## Calculated heat capacity at 300 K, density and linear thermal expansion coefficient at 300 K for crystals of space group R-3m that contain phosphorus

The table lists 9 crystals of space group R-3m that contain phosphorus. For each, it gives the heat capacity at 300 K, density and linear thermal expansion coefficient at 300 K. All values were calculated with PET-OMAD-S in UPET.

```
crystal,isobaric heat capacity at 300 K (J/(K·mol of atoms)),density (g/cm³),linear thermal expansion at 300 K (×10⁻⁶/K)
Ba2PI,24.9,4.60,18.8
Al2SbP,24.3,4.48,20.6
Sr2PI,24.8,4.16,21.7
Ba2PCl,25.0,4.14,22.4
P,22.1,3.45,17.8
K4HgP2,25.0,2.86,30.8
K4CdP2,25.0,2.24,31.3
K4ZnP2,24.6,2.03,28.1
K4BeP2,23.7,1.72,29.5
```

Among these crystals, K4CdP2 has the largest linear thermal expansion coefficient at 300 K. P has the smallest one. There is an inverse trend here. Where the linear thermal expansion coefficient at 300 K is larger, the density is mostly lower. Al2SbP and P break this trend. Al2SbP has the larger linear thermal expansion coefficient at 300 K of the two, 20.6 ×10⁻⁶/K against 17.8 ×10⁻⁶/K. Yet its density is higher: 4.48 g/cm³ against 3.45 g/cm³. One element moves down its group in K4ZnP2 28.1 ×10⁻⁶/K, K4CdP2 31.3 ×10⁻⁶/K, K4HgP2 30.8 ×10⁻⁶/K. The linear thermal expansion coefficient at 300 K rises at some steps and falls at others.